We calculated the band gap on the k-point mesh, formation energy and net spin moment per atom of 21 crystals of three elements with PBE+U, using VASP, and collected the results in the table below. A gap below 0.1 eV counts as zero.

```
crystal            gap on the k-point mesh (eV)  formation energy (eV/atom)  net moment per atom (μB)
Rb6Cr2O7 (P2_1/c)                          2.17                      -1.889                       0.0
EuInAg5 (Pnma)                             0.00                      -0.203                       0.0
SrCr4O9 (Pmmn)                             0.55                      -2.176                       0.0
KFe4F13 (I-4)                              3.27                      -2.555                       0.0
EuMn4Al8 (I4/mmm)                          0.00                      -0.253                       0.0
CdNi4O7 (C2/c)                             0.15                      -0.836                       0.0
InFeO2 (Fddd)                              0.00                      -1.256                       0.0
GdIO (Fddd)                                1.16                      -2.538                       0.0
Co5SbO8 (R-3m)                             0.00                      -1.506                       0.1
VAg4F7 (Cm)                                0.72                      -1.854                       0.2
Na5Ni9O16 (P2/m)                           0.11                      -1.218                       0.2
Y4Mn9O17 (P1)                              0.62                      -2.651                       0.2
Sr4MnO6 (R-3c)                             2.02                      -2.824                       0.3
V4Zn2O9 (P1)                               0.90                      -2.266                       0.4
In2Ni2O5 (Cmcm)                            0.46                      -1.495                       0.4
EuFe6Sn6 (Cmcm)                            0.00                      -0.062                       0.5
Ca2Ni3O5 (Immm)                            0.00                      -1.881                       0.5
Mn2Ga4O9 (Pbam)                            0.58                      -1.992                       0.5
Eu2Zn5Sb (Cmcm)                            0.00                      -0.411                       1.8
Gd2Pt2Ge (Fdd2)                            0.00                      -1.019                       3.0
Gd5Ga2P (Amm2)                             0.00                      -0.655                       4.8
```

The formation energy and the band gap on the k-point mesh mostly move in opposite directions here. A crystal with a higher formation energy usually has a smaller band gap on the k-point mesh. The trend does not hold for CdNi4O7 and Ca2Ni3O5. The formation energy is -0.836 eV/atom for CdNi4O7 and -1.881 eV/atom for Ca2Ni3O5, while the band gap on the k-point mesh is 0.15 eV for CdNi4O7, which is larger than the 0.00 eV of Ca2Ni3O5. For the formation energy, the range runs from -2.824 eV/atom for Sr4MnO6 up to -0.062 eV/atom for EuFe6Sn6.